The table below lists the density and lattice thermal conductivity at 300 K of 10 crystals that contain tin, all calculated with r2SCAN in the unnamed code.

| crystal | structure | density (g/cm³) | lattice thermal conductivity at 300 K (W/(m K)) |
|---|---|---|---|
| MgAg2SnTe4 | I-42m | 5.359 | 1.4 |
| Cu2SnTe3 | Imm2 | 6.060 | 7.6 |
| Cu2ZnSnS4 | P-42c | 4.601 | 9.2 |
| HfSn3O8 | C222 | 6.670 | 18.1 |
| GeSn3O8 | Pmmm | 6.747 | 20.8 |
| Ge3Sn | P-3m1 | 5.414 | 23.3 |
| Si3SnO8 | Cmmm | 5.206 | 23.7 |
| HfSn3O8 | Cmmm | 7.497 | 29.1 |
| Ge3Sn3N8 | R-3m | 7.045 | 30.2 |
| Si7Sn | R3m | 3.003 | 49.2 |

Sorting the crystals by density reveals no consistent pattern in their lattice thermal conductivity at 300 K. A similar density does not guarantee a similar lattice thermal conductivity at 300 K. For MgAg2SnTe4 the two values are 5.359 g/cm³ and 1.4 W/(m K), and for Ge3Sn they are 5.414 g/cm³ and 23.3 W/(m K). The values of lattice thermal conductivity at 300 K span the interval between MgAg2SnTe4, at 1.4 W/(m K), and Si7Sn, at 49.2 W/(m K).